### Computed Young's modulus, mean nearest-neighbour distance and transverse speed of sound for crystals of space group P4/mmm

The following table contains calculated Young's modulus, mean nearest-neighbour distance and transverse speed of sound for 19 crystals of space group P4/mmm. The calculations were done with SevenNet-l3i5 in SevenNet.

```
crystal     Young's modulus (GPa)  mean nearest-neighbour distance (Å)  transverse speed of sound (km/s)
HfVCN                         397                                2.159                              3.98
Ba2AlSbO6                     239                                2.158                              3.90
Gd2TiAlO6                     222                                2.043                              3.43
Sc2TiAlO6                     215                                2.011                              4.47
Y2TiAlO6                      203                                2.025                              3.80
CoNi6Pd                       200                                2.489                              2.81
NaTi2BiO6                     200                                2.096                              3.58
Ba2GePbO6                     180                                2.176                              3.16
Mn2CoPd                       164                                2.550                              2.70
NbCo2Rh                       152                                2.622                              2.36
Mn6GeSn                       149                                2.620                              2.73
TiPbSeO2                      130                                2.288                              2.64
FeCu3                         130                                2.503                              2.34
RbLaHf2S6                      91                                2.673                              2.58
MgPbSeS                        76                                2.885                              2.27
Ga2Ir                          75                                2.590                              1.60
Co2NiRuSi8                     73                                2.333                              2.22
VAl2Ge                         62                                2.754                              2.12
Sn2TeS                         54                                3.059                              1.90
```

In general, the transverse speed of sound is higher where the Young's modulus is higher, though not in every case. The tendency does not hold for Ba2AlSbO6 and Sc2TiAlO6. The Young's modulus of Ba2AlSbO6 is higher (239 GPa, against 215 GPa for Sc2TiAlO6). Its transverse speed of sound is lower (3.90 km/s, against 4.47 km/s). I obtain the highest transverse speed of sound for Sc2TiAlO6, with 4.47 km/s, and the lowest for Ga2Ir, with 1.60 km/s.